For 7 crystals of space group C2/c that contain germanium, the table gives the density and lattice parameter b as calculated with LDA in CP2K.

| crystal | density (g/cm³) | b (Å) |
|---|---|---|
| Al2Ge2O7 | 4.25 | 7.6839 |
| TiSiGe | 5.74 | 8.3211 |
| Ga2Ge2O7 | 5.17 | 7.9577 |
| Ni5Ge3 | 9.15 | 6.5745 |
| CaGeSnO5 | 5.25 | 9.0098 |
| SiGe | 4.45 | 6.7020 |
| Sc2Ge2O7 | 4.40 | 8.5393 |

The highest density belongs to Ni5Ge3 (9.15 g/cm³), the lowest density to Al2Ge2O7 (4.25 g/cm³). Sorting by the lattice parameter b does not give any clear pattern in the density. The 4 crystals that contain oxygen have a mean density of 4.77 g/cm³. The others have a mean of 6.45 g/cm³.